Calculated formation energies of crystals that contain gold

For 9 crystals that contain gold, the formation energies given below were calculated with PBE using Quantum ESPRESSO. The column for mean atomic mass reflects only the formula of each crystal, not any calculated property.

| crystal | structure | formation energy (eV/atom) | mean atomic mass (u) |
|---|---|---|---|
| YAuH2O4 | Pm | −1.3472 | 43.99 |
| Li2AgAuPd2O4 | Pmm2 | −0.6427 | 59.56 |
| RbAu3S2 | C2/m | −0.3295 | 123.42 |
| InAuO | Cmme | −0.2962 | 109.26 |
| In8CuAu | C222 | −0.0494 | 117.91 |
| Ag3Au | P6_3/mmc | −0.0387 | 130.15 |
| CuAu | C2/m | −0.0192 | 130.26 |
| Ga2Au2Te3Se | Fmm2 | −0.0091 | 124.39 |
| SrAu4TeC | R3m | 0.2664 | 145.02 |

Where the formation energy is higher, the mean atomic mass is usually higher too. InAuO has a higher formation energy than RbAu3S2 (−0.2962 eV/atom against −0.3295 eV/atom), yet its mean atomic mass is lower, at 109.26 u against 123.42 u. The formation energy ranges from −1.3472 eV/atom for YAuH2O4 to 0.2664 eV/atom for SrAu4TeC.